This table collects 10 crystals of space group P-6m2 that contain tellurium. Their lattice parameter a and density were calculated with SIESTA at the vdW-DF-C09 level.

```
crystal,a (Å),density (g/cm³)
CdPbTeSe,4.98,5.825
CdSnTeSe,4.94,5.106
CdGeTeSe,4.68,4.773
GaInTe2,4.21,5.577
AlInTe2,4.20,4.970
TaNbW2Te8,3.59,9.024
TiWTe2Se2,3.43,7.813
HfWTe2Se2,3.42,9.145
WMoTe2Se2,3.40,8.550
VWTe2Se2,3.40,8.063
```

- In the series CdGeTeSe 4.68 Å, CdSnTeSe 4.94 Å, CdPbTeSe 4.98 Å, only one element changes, moving down its group, and the lattice parameter a rises at each step.
- Crystals with a higher density tend to have a smaller lattice parameter a, though not in every case.
- One exception is CdPbTeSe. Its density is higher than that of AlInTe2 (5.825 g/cm³ against 4.970 g/cm³), yet its lattice parameter a is larger (4.98 Å against 4.20 Å).
- TaNbW2Te8 and VWTe2Se2 form another exception. The density of TaNbW2Te8 is 9.024 g/cm³ and that of VWTe2Se2 is 8.063 g/cm³, so TaNbW2Te8 has the higher density of the two. Its lattice parameter a, however, is larger: 3.59 Å for TaNbW2Te8 against 3.40 Å for VWTe2Se2.
- The mean lattice parameter a is 4.87 Å for the 3 crystals that contain cadmium and 3.66 Å for all the others.